### Density of states near the Fermi level, Fermi velocity and volume per atom of crystals of two elements

Below, density of states near the Fermi level, Fermi velocity and volume per atom for 9 crystals of two elements. All of it was calculated in VASP at the PW91 level.

```
crystal  structure  DOS within 0.2 eV of the Fermi level (states/eV per atom)  mean Fermi velocity (×10⁵ m/s)  volume per atom (Å³)
WP       rock salt                                                        1.1                             5.0                15.390
Na2F     CdI2 type                                                        0.2                             8.2                20.128
NiMo          R-3m                                                        1.3                             4.0                13.584
CuW         P4/mmm                                                        0.8                             5.1                14.085
TiAl         P-3m1                                                        0.8                             3.6                16.915
TaRu     CsCl type                                                        1.6                             3.3                16.038
AlNi          Cmcm                                                        0.4                             6.2                12.671
TaW           Cmmm                                                        0.7                             6.5                17.032
NiP           Cmcm                                                        0.5                             6.0                12.411
```

In this table, Fermi velocity and volume per atom show no clear relation. Na2F has the largest volume per atom in the table, 20.128 Å³, while NiP has the smallest, 12.411 Å³. Volumes from PW91 are usually slightly larger than measured ones, and densities correspondingly slightly lower.